### Calculated maximum shift of a host atom and maximum gap near the Fermi level of point defects in crystals that contain sulfur

The maximum shift of a host atom and maximum gap near the Fermi level given here for 11 point defects in crystals that contain sulfur are calculated values, obtained with r2SCAN+D3(BJ) in VASP.

```
crystal     crystal structure                                                      defect  max. shift of a host atom (Å)  max. gap near the Fermi level (eV)
SiS2                     Ibam                          S-on-Si antisite, cell of 36 atoms                          0.722                                 2.3
Sn4SeS7                    Cm           Se-on-Sn antisite (site 3 of 4), cell of 24 atoms                          0.024                                 1.3
PtSnS4                  P-3m1                                Sn vacancy, cell of 23 atoms                          1.014                                 1.2
Sb4Se3S3                   Pm                            S interstitial, cell of 41 atoms                          0.942                                 1.2
HfSnS4                  P-3m1                            S interstitial, cell of 25 atoms                          1.041                                 1.0
SbSI                     Pnma                          Sb-on-S antisite, cell of 24 atoms                          0.224                                 0.9
Mo4Te3SeS4                 Pm           Se-on-Te antisite (site 3 of 3), cell of 24 atoms                          0.049                                 0.9
WMoS4                   P-6m2                            O interstitial, cell of 25 atoms                          0.750                                 0.8
W2Se3S                  P-6m2                          Se-on-S antisite, cell of 36 atoms                          0.050                                 0.8
Ga2SeS                  P-6m2  S-on-Ga antisite (next to 1 Ga and 3 Se), cell of 32 atoms                          0.775                                 0.6
Bi3SbTe4S2                R3m                 Te vacancy (next to 6 Bi), cell of 29 atoms                          0.377                                 0.5
```

Within this set, the maximum shift of a host atom gives no clear indication of the maximum gap near the Fermi level. Values of maximum shift of a host atom extend from 0.024 Å, calculated for the Se-on-Sn antisite in Sn4SeS7, up to 1.041 Å, calculated for the S interstitial in HfSnS4.